Films with (100) faces and their density of states near the Fermi level and work function

Each of the 8 films with (100) faces below appears with its density of states near the Fermi level and work function, computed with r2SCAN in VASP 6.6.1. Geometries come from an earlier relaxation with PBEsol.

| crystal | crystal structure | film | DOS within 0.2 eV of the Fermi level (states/eV per atom) | work function (eV) |
|---|---|---|---|---|
| LiZr(100) | P4/nmm | 9.0 Å | 0.78 | 3.0 |
| NbMo2(100) | Fmmm | 6.3 Å | 1.22 | 3.7 |
| LaPd2Ge2(100) | I4/mmm | 4.3 Å | 0.74 | 4.1 |
| YNi2B2C(100) | I4/mmm | 5.3 Å | 0.49 | 4.1 |
| ZrAl3(100) | I4/mmm | 6.0 Å | 0.61 | 4.4 |
| BeAuSb(100) | P6_3mc | 6.5 Å | 0.24 | 4.6 |
| SiC(100) | Ama2 | 5.7 Å | 0.30 | 4.7 |
| VO2(100) | P4_2/mnm | 6.8 Å | 0.34 | 6.0 |

There is a tendency for the work function to be smaller where the density of states near the Fermi level is higher. This does not hold for VO2(100) and BeAuSb(100). The density of states near the Fermi level of VO2(100) is higher (0.34 states/eV per atom against 0.24 states/eV per atom), while its work function is larger (6.0 eV against 4.6 eV). At 6.0 eV, the work function of VO2(100) is the largest in the table, while LiZr(100) has the smallest, 3.0 eV.